**Results on maximum atomic spin moment and maximum gap near the Fermi level for point defects in crystals that contain aluminium**

This report covers 16 point defects in crystals that contain aluminium. Their maximum atomic spin moment and maximum gap near the Fermi level were obtained from PBEsol calculations carried out in Quantum ESPRESSO and are given in the following table.

| crystal | crystal structure | defect | max. spin moment of an atom (μB) | max. gap near the Fermi level (eV) |
|---|---|---|---|---|
| ScAl6GaN8 | C2/m | Al vacancy (site 2 of 3), cell of 47 atoms | 0.159 | 2.8 |
| LiAlS2 | R3m | Pb-doped, cell of 28 atoms | 0.211 | 1.7 |
| ScAlGaInO6 | R3 | Mg-doped, cell of 40 atoms | 0.082 | 3.4 |
| MgZnAl4S8 | F-43m | Ni-doped, cell of 28 atoms | 0.601 | 0.5 |
| Al2GaInO6 | Cm | N-doped, cell of 30 atoms | 0.466 | 2.1 |
| Al3InO6 | Cm | 5.56% N | 0.434 | 2.5 |
| ScAlO3 | R3c | Ti-doped, cell of 40 atoms | 0.661 | 3.8 |
| Sc2AlGaN4 | P3m1 | N vacancy (next to 1 Al and 3 Sc), cell of 31 atoms | 0.070 | 1.3 |
| AlBN2 | P3m1 | N vacancy (next to 1 B), cell of 35 atoms | 0.163 | 2.6 |
| AlGa2N3 | I-4m2 | Al vacancy, cell of 29 atoms | 0.432 | 1.8 |
| AlGaB4N6 | Pm | B vacancy (site 3 of 4), cell of 23 atoms | 0.288 | 1.8 |
| Al2O3 | R-3c | As-doped, cell of 40 atoms | 0.241 | 2.3 |
| Al2GaP3 | P3m1 | Al vacancy (site 1 of 2), cell of 23 atoms | 0.165 | 1.1 |
| ScAlIn2O6 | R3 | 12.5% Ge | 0.148 | 2.2 |
| AlN | rock salt | Sn-doped, cell of 54 atoms | 0.167 | 3.5 |
| ZnAlGaO4 | Imma | Al vacancy, cell of 27 atoms | 0.388 | 2.5 |

The maximum gap near the Fermi level ranges from 0.5 eV for Ni-doped MgZnAl4S8 to 3.8 eV for Ti-doped ScAlO3. For these crystals, maximum gap near the Fermi level and maximum atomic spin moment appear to vary independently of each other. Averaged over the 7 crystals that contain oxygen, the maximum gap near the Fermi level is 2.7 eV. For the remaining crystals the mean is 1.9 eV.